This report covers 17 crystals of four elements. Their transverse speed of sound, Young's modulus and volume per atom were obtained from PET-OMat-S calculations carried out with UPET.

| crystal | transverse speed of sound (km/s) | Young's modulus (GPa) | volume per atom (Å³) |
|---|---|---|---|
| Mg3HgSe2S2 (Cm) | 2.022 | 43.92 | 25.83 |
| AlInCu2Te4 (I-4) | 1.917 | 52.63 | 29.54 |
| Mg4SnTeSe4 (R3m) | 2.656 | 82.30 | 23.35 |
| Al5GaSb2As4 (Cm) | 2.960 | 88.52 | 25.61 |
| Al4SbAsP2 (R3m) | 3.351 | 91.68 | 23.62 |
| SiGePbC (R3m) | 2.382 | 95.99 | 20.45 |
| W2TeS6O3 (Cmmm) | 3.177 | 109.46 | 23.40 |
| AlGa3P3N (Pmm2) | 3.794 | 141.31 | 17.99 |
| FeNi3PdPt3 (P-4m2) | 2.325 | 204.23 | 13.42 |
| Fe5Co2PdPt2 (P4/mmm) | 2.614 | 205.08 | 12.96 |
| Ti2TaNbAl12 (Pmmm) | 4.370 | 206.54 | 15.91 |
| LuFe2B2C (I4/mmm) | 3.178 | 215.57 | 10.76 |
| ScAlFe2O6 (R3) | 4.513 | 234.20 | 10.44 |
| V2Mo8Si3Ge3 (C2) | 3.565 | 274.89 | 14.49 |
| ZrHfAl4C5 (R3m) | 4.855 | 314.81 | 12.02 |
| Si3Ge4SnC8 (Fmm2) | 5.313 | 337.81 | 11.98 |
| HfTa2NbN4 (Pmm2) | 4.028 | 507.80 | 11.19 |

- The highest Young's modulus belongs to HfTa2NbN4 (507.80 GPa), the lowest Young's modulus to Mg3HgSe2S2 (43.92 GPa).
- Most crystals with a larger volume per atom show a lower Young's modulus, but this holds as a tendency rather than a rule.
- Compare ZrHfAl4C5 with LuFe2B2C. Although ZrHfAl4C5 has a larger volume per atom (12.02 Å³ versus 10.76 Å³), its Young's modulus is higher (314.81 GPa versus 215.57 GPa).
- Averaged over the 3 crystals that contain tellurium, the Young's modulus is 81.46 GPa. For the remaining crystals the average is 211.60 GPa.